The table lists the longitudinal speed of sound and Young's modulus of 13 crystals that contain oxygen, as calculated at the PBE+D3(BJ) level with CP2K 2026.2.

| crystal | longitudinal speed of sound (km/s) | Young's modulus (GPa) |
|---|---|---|
| Cu2O (Pn-3m) | 4.60 | 15 |
| BaHgO2 (R-3m) | 3.18 | 31 |
| GaPO4 (I-4) | 4.06 | 45 |
| CsBiO2 (R-3m) | 3.93 | 92 |
| Bi2SeO2 (I4/mmm) | 3.73 | 92 |
| RbBiO2 (R-3m) | 4.12 | 97 |
| Bi2TeO2 (I4/mmm) | 3.72 | 101 |
| Ca3PbO (Pm-3m) | 4.84 | 111 |
| CdO (rock salt) | 4.97 | 127 |
| BPO4 (I-4) | 7.44 | 148 |
| KBiO3 (cubic perovskite) | 5.27 | 158 |
| SrSnO3 (cubic perovskite) | 6.48 | 222 |
| MgGeO3 (R-3) | 7.78 | 238 |

A higher Young's modulus is, in most cases, accompanied by a higher longitudinal speed of sound. Bi2TeO2 goes against this: its Young's modulus is higher than that of Cu2O (101 GPa against 15 GPa), yet its longitudinal speed of sound is lower (3.72 km/s against 4.60 km/s). The 5 crystals that contain bismuth have a mean longitudinal speed of sound of 4.15 km/s, while the mean for the others is 5.42 km/s. Of all entries, MgGeO3 has the highest longitudinal speed of sound and BaHgO2 the lowest, with 7.78 km/s and 3.18 km/s respectively.